Work function and surface energy computed for films with (0001) faces

We calculated the work function and surface energy of 15 films with (0001) faces with r2SCAN, using GPAW. The results are listed below.

| crystal | crystal structure | film | work function (eV) | surface energy (J/m²) |
|---|---|---|---|---|
| Ti3Pb(0001) | P6_3/mmc | 7.1 Å | 4.2 | 1.60 |
| ScSn3(0001) | P6_3/mmc | 8.4 Å | 3.9 | 0.37 |
| Cu3Sn(0001) | P6_3/mmc | 4.2 Å | 4.4 | 1.03 |
| Te(0001) | P3_121 | 11.9 Å | 5.7 | 0.50 |
| CrSi2(0001) | P6_222 | 12.6 Å | 4.1 | 1.96 |
| MoSi2(0001) | P6_222 | 11.0 Å | 4.1 | 2.10 |
| LiHg3(0001) | P6_3/mmc | 4.8 Å | 3.8 | 0.44 |
| V3S4(0001) | P6_3/m | 8.0 Å | 4.8 | 0.99 |
| Cu(0001) | hcp | 10.3 Å | 4.8 | 1.56 |
| AlRh3(0001) | P6_3/mmc | 4.3 Å | 4.8 | 1.95 |
| Hf(0001) | hcp | 7.5 Å | 4.3 | 2.02 |
| Ir3W(0001) | P6_3/mmc | 8.8 Å | 5.4 | 2.78 |
| ZnAg3(0001) | P6_3/mmc | 11.6 Å | 4.6 | 0.91 |
| BaPb3(0001) | R-3m | 22.9 Å | 3.0 | 0.36 |
| Zr(0001) | P6/mmm | 11.4 Å | 3.2 | 2.17 |

Of all entries, Te(0001) has the largest work function (5.7 eV) and BaPb3(0001) the smallest work function (3.0 eV). No clear trend links the work function to the surface energy across these crystals.